# Crystals that contain sodium and their calculated volume per atom and formation energy

The volume per atom and formation energy of 12 crystals that contain sodium were calculated with LDA, using VASP, and are collected in the table. Unlike the other quantities, the mean atomic mass is obtained from the formula rather than from the calculations.

```
crystal       structure  volume per atom (Å³)  mean atomic mass (u)  formation energy (eV/atom)
Na3Pb2             C2/m                  28.6                  96.7                      −0.151
NaGaO2             P3m1                  12.7                  31.2                      −1.856
NaHf2BiO6         Fm-3m                  13.2                  68.5                      −2.875
Na6Cr2BrClO8       P4mm                  15.1                  27.0                      −2.099
NaAg2PS4        P-42_1m                  21.3                  49.7                      −0.450
NaBiSeS          I4_1md                  23.6                  85.8                      −0.756
Na2Hg2CS          P-6m2                  19.8                  81.9                       0.416
NaCd4P3            R-3m                  21.4                  70.7                      −0.137
Na6ZnSn2           C2/m                  26.0                  49.0                      −0.176
Na3InSe2           Pmmm                  29.5                  57.0                      −0.591
Na2SO4             Fddd                  11.8                  20.3                      −2.148
Cs4Ba3Na5          Amm2                  55.4                  88.2                       0.090
```

A larger volume per atom generally goes with a higher mean atomic mass in this set. Na6ZnSn2 and Na2Hg2CS depart from this tendency. Na6ZnSn2 has the larger volume per atom (26.0 Å³ against 19.8 Å³), yet its mean atomic mass (49.0 u) is lower than that of Na2Hg2CS (81.9 u). The volume per atom of Cs4Ba3Na5, 55.4 Å³, is the largest volume per atom in the set. At the other end lies Na2SO4, with 11.8 Å³. For the 4 crystals that contain oxygen, the volume per atom averages 13.2 Å³. The other crystals average 28.2 Å³.